## Table of band gap and formation energy for crystals that contain mercury

For 6 crystals that contain mercury, the band gap and formation energy were calculated with PBEsol using GPAW, and the results are given below. The column for the mean atomic mass is derived from the chemical formula of each crystal.

| crystal | structure | band gap (eV) | formation energy (eV/atom) | mean atomic mass (u) |
|---|---|---|---|---|
| Mg3ZnHg2Se6 | P1 | 0.966 | -0.7829 | 84 |
| HgSnB2C | Pmn2_1 | 0.000 | 0.6186 | 71 |
| HfHgO3 | R32 | 0.258 | -2.1356 | 85 |
| Zn2HgSn | F-43m | 0.000 | 0.1994 | 113 |
| Zn3HgSeS3 | Pm | 0.630 | -0.6127 | 71 |
| HgCdTe2 | R-3m | 0.000 | -0.1607 | 142 |

- For most crystals in the table, a larger band gap is accompanied by a lower formation energy.
- Against this tendency, the formation energy of Mg3ZnHg2Se6 (-0.7829 eV/atom) is higher than that of HfHgO3 (-2.1356 eV/atom), even though the band gap of Mg3ZnHg2Se6 (0.966 eV) is larger than that of HfHgO3 (0.258 eV).
- Averaged over the 3 crystals that contain zinc, the band gap is 0.532 eV. For the other crystals the average is 0.086 eV.

With PBEsol, the calculated band gaps are usually smaller than the measured values.